Calculations with PBE in FLEUR MaX-R8.1 give the band gaps listed below for 14 crystals that contain barium. Before these calculations, the structures were relaxed with LDA. The column of mean atomic mass requires no calculation, as it is determined by the formula. It should be noted that PBE tends to give band gaps smaller than those measured.

| crystal | band gap (eV) | mean atomic mass (u) |
|---|---|---|
| BaTiO3 (R3m) | 2.199 | 47 |
| BaScO2F (P4/mmm) | 3.256 | 47 |
| BaSrZnMoO6 (F-43m) | 2.143 | 48 |
| Ba2ZrTiO6 (Fm-3m) | 2.475 | 51 |
| BaGaO2F (P4/mmm) | 1.387 | 52 |
| Ba2ZnMoO6 (Fm-3m) | 2.239 | 53 |
| BaZr2PbO6 (Pm) | 3.396 | 62 |
| Ba2ZrPbO6 (P4/mmm) | 1.760 | 67 |
| Ba4HfSnO8 (C2/m) | 3.510 | 70 |
| Ba4ICl7 (Pm) | 4.126 | 77 |
| BaCuP (P6_3/mmc) | 0.000 | 77 |
| BaHf2PbO6 (P4/mmm) | 3.606 | 80 |
| Ba2PCl (R-3m) | 1.007 | 85 |
| BaGd (CsCl type) | 0.000 | 147 |

There is no clear tendency linking the band gap to the mean atomic mass here. The 10 crystals that contain oxygen have a mean band gap of 2.597 eV, while the others have a mean of 1.283 eV.